Nitrogen-doped crystals: change in volume per atom, substitution energy and distance to the site's neighbours from calculations

Let's start with the table. It holds the change in volume per atom, substitution energy and distance to the site's neighbours of 9 nitrogen-doped crystals, all computed with r2SCAN in VASP.

<table>
<tr><th>crystal</th><th>crystal structure</th><th>defect</th><th>change in volume (%)</th><th>substitution energy (eV)</th><th>mean distance to neighbours (Å)</th></tr>
<tr><td>Zn3Al2S6</td><td>R3</td><td>N-doped, cell of 33 atoms</td><td>-1.7</td><td>2.814</td><td>1.935</td></tr>
<tr><td>WSiC2</td><td>R3m</td><td>N-doped, cell of 28 atoms</td><td>-0.7</td><td>-1.710</td><td>1.987</td></tr>
<tr><td>GeC</td><td>P3m1</td><td>N-doped, cell of 30 atoms</td><td>-0.1</td><td>0.661</td><td>2.013</td></tr>
<tr><td>SrNb2PbO6</td><td>P4/mmm</td><td>N-doped, cell of 30 atoms</td><td>0.0</td><td>2.030</td><td>2.037</td></tr>
<tr><td>ZrHfAl4C5</td><td>R3m</td><td>N-doped, cell of 33 atoms</td><td>-0.9</td><td>-3.432</td><td>2.050</td></tr>
<tr><td>GaIn7As8</td><td>Pmm2</td><td>N-doped, cell of 32 atoms</td><td>-3.6</td><td>1.926</td><td>2.186</td></tr>
<tr><td>GaIn4As5</td><td>R3m</td><td>N-doped, cell of 30 atoms</td><td>-3.8</td><td>1.289</td><td>2.237</td></tr>
<tr><td>YClO</td><td>P4/nmm</td><td>N-doped, cell of 24 atoms</td><td>0.8</td><td>5.915</td><td>2.292</td></tr>
<tr><td>NaLuS2</td><td>R-3m</td><td>N-doped, cell of 28 atoms</td><td>-2.1</td><td>3.825</td><td>2.687</td></tr>
</table>

Sorting by distance to the site's neighbours tells you little about the change in volume per atom. The two don't follow each other in any obvious way in this set. If you scan the change in volume per atom column, the top value belongs to N-doped YClO with 0.8 % and the bottom value to N-doped GaIn4As5 with -3.8 %. These defect energies are for neutral defects, with atoms exchanged with the pure elements.